## Minimum direct gap and effective hole mass across crystals that contain hafnium

The values below are calculated with r2SCAN in Quantum ESPRESSO and cover the minimum direct gap and effective hole mass of 7 crystals that contain hafnium. All crystal structures are relaxed beforehand with PBE. Only the mean atomic mass derives from the formula itself, not from the calculations.

| crystal | structure | mean atomic mass (u) | minimum direct gap (eV) | hole mass (mₑ) |
|---|---|---|---|---|
| ZrHfTi2O8 | Cmm2 | 41 | 2.89 | 2.491 |
| Zr3HfS8 | P-4m2 | 59 | 1.19 | 0.426 |
| ZrHf3O8 | P1 | 63 | 4.28 | 2.519 |
| HfSi5C6 | P3m1 | 33 | 1.41 | 0.746 |
| ZrHfSi2O8 | Cmm2 | 38 | 3.34 | 2.304 |
| ZrHfTi2S8 | Cmm2 | 52 | 0.39 | 0.320 |
| Y4ZrHfO10 | Amm2 | 49 | 4.86 | 1.708 |

- ZrHf3O8 has the largest effective hole mass in the table (2.519 mₑ), and ZrHfTi2S8 has the smallest effective hole mass (0.320 mₑ).
- Crystals with a larger effective hole mass tend to have a larger minimum direct gap as well, although the trend is not strict.
- ZrHfTi2O8 departs from this trend: its effective hole mass is larger than that of Y4ZrHfO10 (2.491 mₑ against 1.708 mₑ), yet its minimum direct gap is smaller (2.89 eV against 4.86 eV).
- The 4 crystals that contain oxygen have a mean effective hole mass of 2.256 mₑ, and the others one of 0.497 mₑ.

Some of these crystals exist only on paper, and calculations of this kind do not tell whether the others can be made.